# Maximum atomic spin moment and gap between filled and empty levels of point defects in crystals that contain aluminium

Below you will find 12 point defects in crystals that contain aluminium with their maximum atomic spin moment and gap between filled and empty levels, all of them computed with revTPSS in VASP. The structures used here come from an earlier relaxation with r2SCAN, not with the method used for these values.

| crystal | crystal structure | defect | max. spin moment of an atom (μB) | gap between filled and empty levels (eV) |
|---|---|---|---|---|
| HfTiAl4O10 | Amm2 | 10% N | 0.477 | 0.0 |
| AlGaAsP | R3m | P interstitial, cell of 29 atoms | 0.185 | 0.0 |
| Al2O3 | C2/m | Pb-doped, cell of 30 atoms | 0.298 | 0.0 |
| ZnAl4CdO8 | F-43m | Al vacancy, cell of 27 atoms | 0.443 | 0.0 |
| Al5InP6 | C222 | Al vacancy (site 3 of 3), cell of 23 atoms | 0.141 | 0.0 |
| ScAl2GaO6 | R3 | Sn-doped, cell of 40 atoms | 0.299 | 0.0 |
| KAlSiO4 | P31c | In-doped, cell of 42 atoms | 0.130 | 0.0 |
| Al4AsP3 | Pm | P vacancy (site 1 of 3), cell of 31 atoms | 0.084 | 0.1 |
| Al3B4N7 | R3m | 4.76% C | 0.306 | 0.1 |
| AlBN2 | P3m1 | Ge-doped, cell of 36 atoms | 0.186 | 0.2 |
| Sc2AlGaO6 | Cm | 25% Mg | 0.523 | 0.3 |
| AlN | wurtzite | Al vacancy, cell of 35 atoms | 0.434 | 0.5 |

The smallest maximum atomic spin moment belongs to the P vacancy in Al4AsP3, at 0.084 μB. The largest belongs to Sc2AlGaO6 with 25% Mg, at 0.523 μB. The gap between filled and empty levels does not follow the maximum atomic spin moment in any obvious pattern here.